For 10 crystals of the CsCl type, the maximum atomic spin moment and lattice parameter a were calculated with r2SCAN. The calculations were run in VASP 6.6.1, and the results are collected in the table.

```
crystal,max. spin moment of an atom (μB),a (Å)
HfCu,0.000,3.212
CoSn,1.093,3.136
MnPd,4.180,3.109
MnAl,3.275,3.025
CoPt,2.216,3.025
CoMo,1.819,2.998
CoRh,2.279,2.960
GaFe,2.421,2.937
FeNi,3.096,2.840
NiO,1.484,2.589
```

The maximum atomic spin moment of MnPd, 4.180 μB, is the largest value in the table. At the other end, 0.000 μB is obtained for HfCu. In this table, maximum atomic spin moment and lattice parameter a do not appear to be related in any clear way.